# Table of elastic constant C33 and elastic constant C44 for crystals of space group P3m1

The following table holds the elastic constant C33 and elastic constant C44 of 17 crystals of space group P3m1. The values come from calculations in the chgnet package with CHGNet 0.3.0.

```
crystal     C33 (GPa)  C44 (GPa)
GaInAs2         57.89       2.81
FeCuSO          86.41       3.91
Ga3SbAs2        54.24       6.40
MgCd3Sn4O8      53.93       6.51
Ga3As2N        107.40       9.16
Al2BAs3        109.69      10.21
Ga2BAs3        124.04      15.82
MgCo2O3        150.13      18.99
ZnSnN2         135.59      19.01
MgCuO2          95.72      20.40
MgZn2O3        186.72      23.95
ZnGeN2         218.08      25.02
MgZn4CdO6      164.61      26.47
MgCoO2         120.92      30.56
GaInN2         214.99      35.00
Mg5CoO6        111.55      35.95
ZnSiN2         300.74      49.60
```

In the table, the elastic constant C44 of ZnSiN2 (49.60 GPa) is the highest, and that of GaInAs2 (2.81 GPa) the lowest. In most cases, a higher elastic constant C33 goes with a higher elastic constant C44. Compared with Mg5CoO6, MgZn2O3 has a higher elastic constant C33 (186.72 GPa against 111.55 GPa) but an elastic constant C44 that is lower (23.95 GPa against 35.95 GPa). This pair runs against the tendency. Likewise, Ga2BAs3 has a higher elastic constant C33 than MgCuO2 (124.04 GPa against 95.72 GPa) and still shows a lower elastic constant C44 (15.82 GPa against 20.40 GPa). Splitting the table gives 5 crystals that contain arsenic, with a mean elastic constant C44 of 8.88 GPa. The other crystals average 24.61 GPa. Replacing one element by the next one down its group gives the series ZnSiN2 49.60 GPa, ZnGeN2 25.02 GPa, ZnSnN2 19.01 GPa. The elastic constant C44 decreases at each step. Al2BAs3 and Mg5CoO6 have nearly the same elastic constant C33 (109.69 GPa and 111.55 GPa) but clearly different elastic constants C44 (10.21 GPa and 35.95 GPa). Some of these crystals exist only on paper. Calculations like these do not show which of them can be made.